We calculated the formation energy, volume per atom and density of 10 crystals that contain titanium with PBE in the unnamed code. The results are collected in the table below. The column with the mean atomic mass was not calculated. It is obtained from the formula of each crystal.

```
crystal             mean atomic mass (u)  formation energy (eV/atom)  volume per atom (Å³)  density (g/cm³)
HfTiNb3Ru5 (Pm)                   101.04                      -0.427                  15.9            10.54
TiRu2BiO6 (R3)                     55.50                      -1.350                  12.0             7.69
Ba2SrTi3O9 (Cmmm)                  43.32                      -3.105                  12.7             5.65
SrZrTi2O6 (R32)                    37.06                      -2.908                  11.9             5.15
Y4TiNi3O12 (P-1)                   38.58                      -2.522                  11.1             5.78
Ti2HgC2 (P4mm)                     64.07                      -0.015                  17.2             6.18
TiAu2MoO6 (P4/mmm)                 63.38                      -1.254                  12.1             8.68
Ti3Pd5 (P4/mmm)                    84.46                      -0.613                  15.7             8.93
Ti5Nb (Cm)                         55.37                       0.047                  17.5             5.24
HfTi2MoO8 (P2)                     41.51                      -2.777                  12.6             5.46
```

When the crystals are compared by mean atomic mass, those with a higher mean atomic mass mostly also have a higher density. The tendency does not hold for Ti5Nb and Y4TiNi3O12. For Ti5Nb, the mean atomic mass is 55.37 u and the density is 5.24 g/cm³. For Y4TiNi3O12, they are 38.58 u and 5.78 g/cm³. So Ti5Nb has the higher mean atomic mass but the lower density. At first it may seem odd that Ti5Nb has the heavier atoms but the lower density. Density, however, is the mean atomic mass divided by the volume per atom. The volume per atom of Ti5Nb is 17.5 Å³, against 11.1 Å³ for Y4TiNi3O12, and this difference in volume is large enough to decide the comparison. The highest density in the table belongs to HfTiNb3Ru5 (10.54 g/cm³), and the lowest to SrZrTi2O6 (5.15 g/cm³).